Band gap, energy above the bulk and layer spacing of 6 sheets that contain gallium, from LDA calculations in VASP 6.6.1.

```
crystal	form	band gap (eV)	energy above the bulk (J/m²)	layer spacing (Å)
GaS	2 layers	1.98	0.14	7.64
GaInSe2	2 layers	1.08	0.15	8.17
GaTe	2 layers	0.82	0.17	8.20
Ga2TeSe	2 layers	0.88	0.17	8.04
GaIn3Te2Se2	2 layers	0.78	0.15	8.51
GaSe	4 layers	1.19	0.15	7.88
```

Band gap is largest for GaS (1.98 eV) and smallest for GaIn3Te2Se2 (0.78 eV). Where band gap is larger, layer spacing is mostly smaller. An exception is GaInSe2: its band gap is larger than that of Ga2TeSe (1.08 eV against 0.88 eV), yet its layer spacing is larger (8.17 Å against 8.04 Å).